All volume per atom, net spin moment per atom and density values for the 8 crystals of 5 elements below were calculated in VASP 6.6.1 at the PBE level. Because PBE usually overestimates volumes slightly, the densities it gives are slightly lower than measured.

```
crystal        structure  volume per atom (Å³)  net moment per atom (μB)  density (g/cm³)
TiAlIn4As5P           Cm                 27.26                     0.081              4.8
TiAl2GaSb2As2      P-4m2                 27.08                     0.125              4.3
BaSrCrBiS6         F-43m                 25.11                     0.195              4.5
CeYZn2Cu2P4           Pc                 18.30                     0.089              5.5
Sr2Fe2S2OF2       I4/mmm                 16.48                     0.868              4.5
BaSrRuSnO6           I-4                 13.68                     0.200              6.6
Y4Ti2MnCuO12         P-1                 11.68                     0.200              5.4
VMnCrAlO6             R3                  9.88                     0.900              4.7
```

The volume per atom ranges from 9.88 Å³ for VMnCrAlO6 up to 27.26 Å³ for TiAlIn4As5P. The volume per atom and the net spin moment per atom tend to move in opposite directions: where the volume per atom is larger, the net spin moment per atom is mostly smaller. This is not without exceptions. Sr2Fe2S2OF2, whose volume per atom of 16.48 Å³ is larger than that of Y4Ti2MnCuO12 (11.68 Å³), has a net spin moment per atom of 0.868 μB, which is larger than the 0.200 μB of Y4Ti2MnCuO12. The 4 crystals that contain oxygen have a mean volume per atom of 12.93 Å³, while the remaining ones average 24.44 Å³.